**Computed Fermi velocity and density of states near the Fermi level for crystals of two elements**

This table brings together 15 crystals of two elements and their Fermi velocity and density of states near the Fermi level. The numbers come from PBEsol calculations run in GPAW 26.7.0. Before these calculations, all structures were relaxed with PBE+D3(BJ). Keep in mind that the mean atomic mass column is taken from the formula, not from the calculations.

<table>
<tr><th>crystal</th><th>structure</th><th>mean Fermi velocity (×10⁵ m/s)</th><th>mean atomic mass (u)</th><th>DOS within 0.2 eV of the Fermi level (states/eV per atom)</th></tr>
<tr><td>TaSe2</td><td>R3m</td><td>2.8</td><td>113.0</td><td>0.79</td></tr>
<tr><td>VS2</td><td>CdI2 type</td><td>3.4</td><td>38.4</td><td>0.68</td></tr>
<tr><td>NbS2</td><td>CdI2 type</td><td>4.8</td><td>52.3</td><td>0.55</td></tr>
<tr><td>PtSn2</td><td>I4/mmm</td><td>8.5</td><td>144.2</td><td>0.53</td></tr>
<tr><td>TaS2</td><td>CdI2 type</td><td>5.5</td><td>81.7</td><td>0.47</td></tr>
<tr><td>TiTe2</td><td>CdI2 type</td><td>4.6</td><td>101.0</td><td>0.46</td></tr>
<tr><td>PtAs2</td><td>I4/mmm</td><td>6.9</td><td>115.0</td><td>0.45</td></tr>
<tr><td>PtSb2</td><td>I4/mmm</td><td>7.5</td><td>146.2</td><td>0.43</td></tr>
<tr><td>PtTe2</td><td>CdI2 type</td><td>6.0</td><td>150.1</td><td>0.42</td></tr>
<tr><td>PdAs2</td><td>I4/mmm</td><td>7.9</td><td>85.4</td><td>0.41</td></tr>
<tr><td>ZrTe2</td><td>CdI2 type</td><td>5.4</td><td>115.5</td><td>0.34</td></tr>
<tr><td>TiSe2</td><td>CdI2 type</td><td>4.3</td><td>68.6</td><td>0.31</td></tr>
<tr><td>HfTe2</td><td>CdI2 type</td><td>5.2</td><td>144.6</td><td>0.31</td></tr>
<tr><td>GeSe2</td><td>CdI2 type</td><td>3.4</td><td>76.9</td><td>0.30</td></tr>
<tr><td>TiS2</td><td>CdI2 type</td><td>3.5</td><td>37.3</td><td>0.19</td></tr>
</table>

The density of states near the Fermi level does not follow the mean atomic mass in any obvious way across this set of crystals. The density of states near the Fermi level ranges from 0.19 states/eV per atom for TiS2 up to 0.79 states/eV per atom for TaSe2.